## Data brief on crystals that contain silicon: minimum direct gaps

This brief covers 8 crystals that contain silicon. The minimum direct gaps in the table come from my LDA calculations in SIESTA 5.4.2. Before these calculations, all structures were relaxed with PBEsol. Unlike the other columns, the mean atomic mass follows from the formula alone.

```
crystal    structure  mean atomic mass (u)  minimum direct gap (eV)
SiO2            Imma                    20                    6.321
TiSi2O6        P-3m1                    22                    0.785
TiSi2C3         P3m1                    23                    1.126
Mg2SiGeO6         R3                    25                    4.702
Si4SnC5         P3m1                    29                    2.317
CsKSiF6        F-43m                    35                    6.934
HfSiO4      I4_1/amd                    45                    5.518
SiGe5           P2/m                    65                    0.279
```

I find no clear link between the minimum direct gap and the mean atomic mass for these crystals. Of all entries, CsKSiF6 shows the largest minimum direct gap, 6.934 eV. At the other end is SiGe5, with 0.279 eV.